# The volume per atom and minimum direct gap of crystals that contain tin compared

For this exercise we take 10 crystals that contain tin and tabulate their volume per atom and minimum direct gap, values that were calculated with r2SCAN using VASP 6.6.1. Note that the column for the mean atomic mass comes from the formula alone and not from the calculations.

```json
[
  {"crystal": "Ti2SnO6", "structure": "C2", "mean atomic mass (u)": 34.49, "volume per atom (Å³)": 17.73, "minimum direct gap (eV)": 4.2},
  {"crystal": "Si2GeSnO8", "structure": "C2/m", "mean atomic mass (u)": 31.29, "volume per atom (Å³)": 9.19, "minimum direct gap (eV)": 3.4},
  {"crystal": "SnSiO4", "structure": "P321", "mean atomic mass (u)": 35.13, "volume per atom (Å³)": 19.42, "minimum direct gap (eV)": 3.0},
  {"crystal": "Sr2MgSn2O7", "structure": "P-42_1m", "mean atomic mass (u)": 45.75, "volume per atom (Å³)": 16.64, "minimum direct gap (eV)": 2.9},
  {"crystal": "Si2GeSn3N8", "structure": "Pm", "mean atomic mass (u)": 42.64, "volume per atom (Å³)": 13.48, "minimum direct gap (eV)": 1.7},
  {"crystal": "Tl2SnAs2S6", "structure": "P-3", "mean atomic mass (u)": 79.06, "volume per atom (Å³)": 25.93, "minimum direct gap (eV)": 1.4},
  {"crystal": "LiAlSn2O6", "structure": "P4/mmm", "mean atomic mass (u)": 36.73, "volume per atom (Å³)": 12.39, "minimum direct gap (eV)": 1.0},
  {"crystal": "KSnI2Br", "structure": "Amm2", "mean atomic mass (u)": 98.30, "volume per atom (Å³)": 46.27, "minimum direct gap (eV)": 0.7},
  {"crystal": "Si7Sn", "structure": "Cm", "mean atomic mass (u)": 39.41, "volume per atom (Å³)": 21.70, "minimum direct gap (eV)": 0.6},
  {"crystal": "SiSn", "structure": "Pnnm", "mean atomic mass (u)": 73.40, "volume per atom (Å³)": 26.98, "minimum direct gap (eV)": 0.4}
]
```

Of all the crystals in the table, KSnI2Br has the largest volume per atom, 46.27 Å³, and Si2GeSnO8 the smallest, 9.19 Å³. As a rule, though not without exceptions, a higher mean atomic mass goes together with a larger volume per atom in this table. A case that runs against it is Si2GeSn3N8, whose mean atomic mass of 42.64 u exceeds the 35.13 u of SnSiO4, while its volume per atom of 13.48 Å³ is smaller than the value for SnSiO4, 19.42 Å³.